Here we consider 9 oxygen vacancies and report their outward shift of the neighbours, defect formation energy and gap between filled and empty levels, which were calculated at the WC level with SIESTA.

```
crystal	crystal structure	defect	mean outward shift of neighbours (Å)	defect formation energy (eV)	gap between filled and empty levels (eV)
MgZn2O3	C2/m	O vacancy (site 2 of 4), cell of 23 atoms	-0.05	5.151	1.19
TiSiO4	Pnc2	O vacancy (next to 1 Si and 2 Ti), cell of 23 atoms	-0.05	5.901	0.85
LaNbO4	I4_1/a	O vacancy, cell of 23 atoms	-0.08	6.266	0.98
InGaZnO4	R3m	O vacancy (next to 3 In and 1 Zn), cell of 27 atoms	-0.10	4.375	0.98
SiSn3O8	Cmmm	O vacancy (next to 3 Sn), cell of 23 atoms	-0.12	3.884	1.28
AlGa2InO6	Cm	O vacancy (next to 1 Ga and 2 In), cell of 29 atoms	-0.17	1.914	2.39
Ti3PbO8	Cmmm	O vacancy (next to 1 O, 1 Pb and 2 Ti), cell of 23 atoms	-0.18	0.966	1.30
Hf3GeO8	P-43m	O vacancy (4-fold site), cell of 23 atoms	-0.35	4.152	3.16
SrCaC2O6	Pmc2_1	O vacancy (site 1 of 4), cell of 39 atoms	-0.39	4.783	3.09
```

On the whole, the gap between filled and empty levels is smaller where the outward shift of the neighbours is larger, although the trend is not strict. Not every pair follows this pattern. Although the O vacancy in MgZn2O3 has a larger outward shift of the neighbours than the O vacancy in LaNbO4, -0.05 Å versus -0.08 Å, its gap between filled and empty levels of 1.19 eV is larger than that of the O vacancy in LaNbO4, which is 0.98 eV. The largest gap between filled and empty levels in the table belongs to the O vacancy in Hf3GeO8 (3.16 eV), and the smallest to the O vacancy in TiSiO4 (0.85 eV). Each defect is treated as neutral, and its energy is defined relative to the pure elements, with which atoms are exchanged.